### Computed change in volume per atom, density of states near the Fermi level and distance to the site's neighbours for point defects in crystals that contain titanium

For 9 point defects in crystals that contain titanium, the change in volume per atom, density of states near the Fermi level and distance to the site's neighbours were calculated with LDA in CP2K 2026.2 and are given below.

| crystal | crystal structure | defect | change in volume (%) | DOS within 0.4 eV of the Fermi level (states/eV per atom) | mean distance to neighbours (Å) |
|---|---|---|---|---|---|
| ZrTi2C | P6_3/mmc | 12.5% P | 2.416 | 0.85 | 2.266 |
| Ti2HgSn | Pmmm | 12.5% Bi | 0.938 | 0.80 | 2.978 |
| TiTe2 | CdI2 type | 25% Bi, −1.6% biaxial strain in the (0001) plane | 1.344 | 0.55 | 2.911 |
| Ti2SbP | P6_3/mmc | 12.5% Cd | −0.005 | 0.53 | 2.856 |
| TiSe2 | CdI2 type | 25% P | −7.001 | 0.44 | 2.457 |
| ZrTiSe4 | P2/m | 12.5% Bi, −1.5% biaxial strain in the (100) plane | 3.374 | 0.43 | 2.927 |
| Ti4Si7Ge | C2 | 14.3% Ga | 1.869 | 0.43 | 2.678 |
| ZrTiSi2 | Pmn2_1 | 25% Ge | 1.519 | 0.35 | 2.648 |
| TiS2 | CdI2 type | 16.7% Sc, +3% biaxial strain in the (0001) plane | −0.482 | 0.23 | 2.506 |

The distance to the site's neighbours does not follow the density of states near the Fermi level in any clear way. Of all entries, the density of states near the Fermi level is highest for ZrTi2C with 12.5% P, at 0.85 states/eV per atom, and lowest for TiS2 with 16.7% Sc, at 0.23 states/eV per atom.